**Overview of crystals that contain chlorine with calculated Poisson's ratio, elastic constant C11, effective electron mass and band gap**

This table gives calculated values, not measured ones: the Poisson's ratio, elastic constant C11, effective electron mass and band gap of 6 crystals that contain chlorine, obtained with PBE in CP2K.

| crystal | structure | Poisson's ratio | C11 (GPa) | electron mass (mₑ) | band gap (eV) |
|---|---|---|---|---|---|
| Li5BrCl4 | R-3m | 0.217 | 60.5 | 0.44 | 4.958 |
| CsRbICl | R3m | 0.276 | 16.8 | 0.39 | 3.779 |
| CsPbCl3 | cubic perovskite | 0.306 | 49.8 | 0.28 | 2.140 |
| Tl2ICl | P4/mmm | 0.319 | 24.2 | 0.40 | 1.921 |
| Cs2AgAsCl6 | Fm-3m | 0.327 | 36.0 | 0.34 | 1.266 |
| In2ICl | P4/mmm | 0.333 | 24.0 | 0.37 | 1.028 |

The Poisson's ratio ranges from 0.217 for Li5BrCl4 to 0.333 for In2ICl. Without exception, the crystal ranked first in band gap ranks last in Poisson's ratio, and so on down the list.